**Crystals of space group I-42m that contain oxygen: lattice parameter c, density and volume per atom**

Below are 9 crystals of space group I-42m that contain oxygen with their lattice parameter c, density and volume per atom. The values come from calculations with vdW-DF-cx, run in SIESTA 5.4.2.

| crystal | c (Å) | density (g/cm³) | volume per atom (Å³) |
|---|---|---|---|
| K3NbO8 | 7.778 | 3.10 | 15.1 |
| Hf3TiO8 | 10.378 | 9.06 | 10.9 |
| Rb3TaO8 | 7.991 | 4.66 | 16.8 |
| ZrHf3O8 | 10.371 | 9.42 | 11.1 |
| SrCaSn2O6 | 8.319 | 5.79 | 13.2 |
| K3TaO8 | 7.809 | 3.88 | 15.2 |
| TiSn3O8 | 10.721 | 6.50 | 11.3 |
| Cs3TaO8 | 8.210 | 5.24 | 18.7 |
| SrCaPb2O6 | 8.704 | 7.17 | 14.8 |

- Crystals with a higher density mostly have a larger lattice parameter c.
- Compare ZrHf3O8 and TiSn3O8. ZrHf3O8 has a higher density, 9.42 g/cm³ against 6.50 g/cm³. Yet its lattice parameter c is smaller, 10.371 Å against 10.721 Å.
- The lattice parameter c ranges from 7.778 Å for K3NbO8 to 10.721 Å for TiSn3O8.
- Split the table into the 3 crystals that contain tantalum and the rest. The mean lattice parameter c is 8.003 Å for the first group and 9.379 Å for the second.